We calculated the bulk modulus, electron mean free path at 300 K and electron–phonon coupling constant of 12 crystals that contain niobium with r2SCAN in the unnamed code. The results are collected in the table below.

| crystal | bulk modulus (GPa) | electron mean free path at 300 K (nm) | electron–phonon coupling λ |
|---|---|---|---|
| TaNbRuW (F-43m) | 257.24 | 16 | 0.21 |
| BaNbO3 (cubic perovskite) | 185.33 | 15 | 0.22 |
| TaNbMo2 (Heusler) | 233.47 | 16 | 0.27 |
| NbZn2 (cubic Laves) | 156.22 | 8 | 0.28 |
| TaNb2CN2 (P-6m2) | 318.22 | 7 | 0.30 |
| Ta2NbCN2 (Amm2) | 305.66 | 9 | 0.34 |
| TaNbN2 (P-3m1) | 346.37 | 9 | 0.38 |
| TaNb2W (Heusler) | 214.16 | 5 | 0.71 |
| TaNb2W (F-43m) | 214.60 | 5 | 0.73 |
| TiNbMo2 (Heusler) | 201.15 | 4 | 0.77 |
| TaNb (Cmmm) | 188.71 | 3 | 1.26 |
| NbMoN (P3m1) | 260.62 | 2 | 1.57 |

For these crystals, the bulk modulus and the electron mean free path at 300 K are not related in any obvious way. TaNbN2 has the highest bulk modulus, 346.37 GPa. NbZn2 has the lowest, 156.22 GPa.